With GPAW 26.7.0, the surface energy and mean nearest-neighbour distance were computed at the PBE level for 7 films that contain nitrogen, which are collected in the following table.

| crystal | crystal structure | film | surface energy (J/m²) | mean nearest-neighbour distance (Å) |
|---|---|---|---|---|
| B6As2PN3(10-10) | P31m | 4.5 Å | -0.226 | 1.618 |
| B5P3N2(010) | Imm2 | 14.8 Å | 1.645 | 1.703 |
| TiN(001) | rock salt | 4.2 Å | 1.319 | 2.068 |
| TaNbN2(100) | Amm2 | 4.4 Å | 3.025 | 2.107 |
| TaNbCN(010) | Cm | 9.0 Å | 2.723 | 2.148 |
| Zr2TiN3(001) | I4/mmm | 13.5 Å | 1.095 | 2.173 |
| InN(001) | rock salt | 14.1 Å | 0.746 | 2.334 |

At the upper end of the range of mean nearest-neighbour distance lies InN(001) with 2.334 Å. At the lower end lies B6As2PN3(10-10) with 1.618 Å. The mean nearest-neighbour distance and the surface energy appear to be unrelated for the crystals listed here. Although the mean nearest-neighbour distance is almost equal for TaNbCN(010) and Zr2TiN3(001), at 2.148 Å and 2.173 Å, the surface energy differs markedly: 2.723 J/m² for TaNbCN(010) against 1.095 J/m² for Zr2TiN3(001).